For 8 oxygen vacancies, the maximum shift of a host atom, outward shift of the neighbours and defect formation energy listed here come from calculations with MACE-MPA-0+D3(BJ), carried out in MACE.

```
crystal  crystal structure                                               defect  max. shift of a host atom (Å)  mean outward shift of neighbours (Å)  defect formation energy (eV)
TaInO4                P2/c  O vacancy (next to 1 In and 2 Ta), cell of 23 atoms                            0.8                                -0.138                         5.038
BAsO4                  I-4                          O vacancy, cell of 29 atoms                            0.5                                 0.447                         2.657
MgSn3O4               I4mm                          O vacancy, cell of 31 atoms                            0.4                                 0.113                         4.122
HfO2              P4_2/nmc                          O vacancy, cell of 47 atoms                            0.3                                 0.246                         4.279
PbTiO3                P4mm           O vacancy (next to 1 Ti), cell of 29 atoms                            0.2                                 0.238                         5.180
ZrHf3O8               Pmm2            O vacancy (site 5 of 6), cell of 23 atoms                            0.2                                 0.088                         6.059
LiNbO2            P6_3/mmc                          O vacancy, cell of 31 atoms                            0.1                                 0.024                         5.728
MgO              rock salt                          O vacancy, cell of 31 atoms                            0.0                                -0.004                         7.899
```

At one end of the range stands the O vacancy in MgO, whose defect formation energy of 7.899 eV is the highest here. At the other end is the O vacancy in BAsO4, with 2.657 eV. There is a general trend linking the two properties. Crystals whose defect formation energy is higher mostly have a maximum shift of a host atom that is smaller. Not every crystal follows suit. Although the O vacancy in TaInO4 exceeds the O vacancy in MgSn3O4 in defect formation energy, with 5.038 eV against 4.122 eV, its maximum shift of a host atom of 0.8 Å is larger than that of the O vacancy in MgSn3O4, which is 0.4 Å. These are neutral defects, and their energies are measured against the pure elements with which atoms are exchanged.